**Table of maximum atomic spin moment and maximum gap near the Fermi level for point defects in crystals that contain titanium**

This table covers 9 point defects in crystals that contain titanium. Its columns hold the maximum atomic spin moment and maximum gap near the Fermi level, which we obtain from PBE calculations in VASP 6.6.1.

```
crystal,crystal structure,defect,max. spin moment of an atom (μB),max. gap near the Fermi level (eV)
TiSiO4,Cmmm,"V-doped, cell of 24 atoms",0.8,0.4
TiO2,C2/m,12.5% N,0.5,1.1
ZrHfTi2O8,Pmm2,"N-doped, cell of 24 atoms",0.5,0.7
Ba2HfTiO6,P4mm,"O vacancy (next to 1 Ti), cell of 29 atoms",0.4,2.2
Mg2TiGeO6,R3,"Mg vacancy (site 2 of 2), cell of 39 atoms",0.3,2.9
PbTiO3,P4mm,25% Sb,0.2,2.1
TiGeO4,Pnc2,"Al-doped, cell of 24 atoms",0.2,2.3
ZrTiO4,I-4m2,"In-doped, cell of 30 atoms",0.2,2.7
BaTiO3,R3m,"Ba vacancy, cell of 34 atoms",0.1,2.5
```

We find the largest maximum atomic spin moment for V-doped TiSiO4, at 0.8 μB, and the smallest maximum atomic spin moment for the Ba vacancy in BaTiO3, at 0.1 μB. The maximum gap near the Fermi level and the maximum atomic spin moment mostly move in opposite directions in this table. The tendency fails for the Mg vacancy in Mg2TiGeO6 against PbTiO3 with 25% Sb: the maximum gap near the Fermi level of the Mg vacancy in Mg2TiGeO6 is larger (2.9 eV versus 2.1 eV), and still its maximum atomic spin moment is larger (0.3 μB versus 0.2 μB).